## Calculated density, mean nearest-neighbour distance and formation energy of crystals of space group Im-3

Below are the density, mean nearest-neighbour distance and formation energy of 11 crystals of space group Im-3, each obtained from a MACE-MPA-0 calculation in MACE 0.3.16.

```json
[
  {"crystal": "YOs4P12", "density (g/cm³)": 7.7, "mean nearest-neighbour distance (Å)": 2.37, "formation energy (eV/atom)": -0.5913},
  {"crystal": "Ti4Zn3SnO12", "density (g/cm³)": 5.4, "mean nearest-neighbour distance (Å)": 2.03, "formation energy (eV/atom)": -2.4423},
  {"crystal": "LaFe4Sb12", "density (g/cm³)": 7.9, "mean nearest-neighbour distance (Å)": 2.59, "formation energy (eV/atom)": -0.2283},
  {"crystal": "LaFe4P12", "density (g/cm³)": 5.1, "mean nearest-neighbour distance (Å)": 2.30, "formation energy (eV/atom)": -0.6166},
  {"crystal": "Al12W", "density (g/cm³)": 3.9, "mean nearest-neighbour distance (Å)": 2.72, "formation energy (eV/atom)": -0.0839},
  {"crystal": "NbAl12", "density (g/cm³)": 3.1, "mean nearest-neighbour distance (Å)": 2.76, "formation energy (eV/atom)": -0.1143},
  {"crystal": "LaOs4Sb12", "density (g/cm³)": 9.4, "mean nearest-neighbour distance (Å)": 2.70, "formation energy (eV/atom)": -0.2017},
  {"crystal": "LaFe4As12", "density (g/cm³)": 7.2, "mean nearest-neighbour distance (Å)": 2.40, "formation energy (eV/atom)": -0.4000},
  {"crystal": "CaOs4Sb12", "density (g/cm³)": 9.1, "mean nearest-neighbour distance (Å)": 2.69, "formation energy (eV/atom)": -0.1231},
  {"crystal": "Hf4Zn3SnO12", "density (g/cm³)": 8.3, "mean nearest-neighbour distance (Å)": 2.11, "formation energy (eV/atom)": -2.7263},
  {"crystal": "CaCu3Pt4O12", "density (g/cm³)": 9.0, "mean nearest-neighbour distance (Å)": 2.00, "formation energy (eV/atom)": -0.8858}
]
```

- Where the formation energy is higher, the mean nearest-neighbour distance is usually larger too.
- One case against the trend: for CaCu3Pt4O12 the formation energy is −0.8858 eV/atom and the mean nearest-neighbour distance is 2.00 Å, for Hf4Zn3SnO12 the formation energy is −2.7263 eV/atom and the mean nearest-neighbour distance is 2.11 Å. The higher formation energy here comes with the smaller mean nearest-neighbour distance.
- Down the group, in the series LaFe4P12 2.30 Å, LaFe4As12 2.40 Å, LaFe4Sb12 2.59 Å, the mean nearest-neighbour distance increases step by step.
- CaCu3Pt4O12 sits at the bottom in mean nearest-neighbour distance with 2.00 Å. NbAl12 sits at the top with 2.76 Å.